Films with (0001) faces that contain oxygen and their calculated ionisation energy, electron affinity and band gap

For 8 films with (0001) faces that contain oxygen, the ionisation energy, electron affinity and band gap given below were calculated at the SCAN level using VASP. Prior to these calculations, all structures were relaxed using PBEsol.

```
crystal        crystal structure                    film  ionisation energy (eV)  electron affinity (eV)  band gap (eV)
SnO2(0001)                P3_221                   6.3 Å                    8.18                   6.390          1.789
ScAl3O6(0001)                  –  9 Å, Sc at the surface                    3.03                   0.784          2.247
Al3InO6(0001)                  –  9 Å, In at the surface                    4.67                   2.276          2.392
AlCoO3(0001)                 R-3                   8.6 Å                    8.02                   5.536          2.482
MgSnO3(0001)                 R-3                  18.8 Å                    6.50                   3.035          3.467
SiO2(0001)                P3_121                  16.4 Å                    8.74                   4.397          4.340
Al3GaO6(0001)                  –  9 Å, Ga at the surface                    6.67                   2.158          4.513
Al2O3(0001)                    –  9 Å, Al at the surface                    7.00                   1.405          5.597
```

Electron affinity and ionisation energy broadly go together in this set, with a larger electron affinity usually matched by a higher ionisation energy. Al3InO6(0001) and Al2O3(0001) run against this tendency. The electron affinity of Al3InO6(0001) is larger (2.276 eV against 1.405 eV), yet its ionisation energy is lower (4.67 eV against 7.00 eV). A mean electron affinity of 2.432 eV is found for the 5 entries that contain aluminium, as against 4.607 eV for the others. The electron affinity ranges from 0.784 eV for ScAl3O6(0001) to 6.390 eV for SnO2(0001).